Table of minimum direct gaps for crystals that contain nitrogen

This table holds calculated values for 8 crystals that contain nitrogen. It gives their minimum direct gaps. HSE06 in the unnamed code was used. The geometries used here were relaxed with another method, r2SCAN. The mean atomic mass comes from the formula, not from the calculations.

| crystal | structure | mean atomic mass (u) | minimum direct gap (eV) |
|---|---|---|---|
| Lu2YAlN4 | R3m | 65 | 2.257 |
| TaZn2N3 | C2/m | 59 | 2.079 |
| HfGe5N8 | R-3m | 47 | 2.258 |
| Y2AlN3 | Immm | 41 | 2.279 |
| Ca4GeN4 | P2_1/c | 32 | 2.461 |
| Sc4AlN5 | R-3m | 28 | 2.462 |
| CuCNO | P6_3mc | 26 | 3.334 |
| NaPN2 | I-42d | 20 | 6.327 |

The largest value of the minimum direct gap is 6.327 eV, for NaPN2. The smallest is 2.079 eV, for TaZn2N3. Crystals with a higher mean atomic mass mostly have a smaller minimum direct gap. Compare Lu2YAlN4 and TaZn2N3. Lu2YAlN4 has a higher mean atomic mass, 65 u against 59 u. Yet its minimum direct gap is larger, 2.257 eV against 2.079 eV.